# Volume per atom and band gap for a set of crystals that contain lead

Calculations with PBE in VASP 6.6.1 gave the volume per atom and band gap of the 9 crystals that contain lead in this table.

| crystal | structure | volume per atom (Å³) | band gap (eV) |
|---|---|---|---|
| PbSe | P6_3/mmc | 36.8 | 1.18 |
| PbTe | P-3m1 | 35.7 | 0.48 |
| Pb3Se | R-3c | 32.0 | 0.00 |
| Pb4TeSe3 | Pm-3m | 31.5 | 0.30 |
| PbS | P3_212 | 30.4 | 0.24 |
| SnPb2S3 | I4/mmm | 26.5 | 0.07 |
| PbS2 | fluorite | 26.1 | 0.00 |
| In8Ag5Pb2Sb | P1 | 25.6 | 0.00 |
| TaPb | CsCl type | 21.2 | 0.00 |

- Where the band gap is larger, the volume per atom tends to be larger as well.
- SnPb2S3 and Pb3Se go against it. Although the band gap of SnPb2S3 (0.07 eV) is larger than that of Pb3Se (0.00 eV), its volume per atom (26.5 Å³) is smaller than the 32.0 Å³ of Pb3Se.
- Averaged over the 3 crystals that contain selenium, the band gap is 0.49 eV, against 0.13 eV for the others.

Band gaps calculated with PBE are usually smaller than measured ones. As a rule, PBE volumes are slightly above measured ones, so PBE densities are slightly below.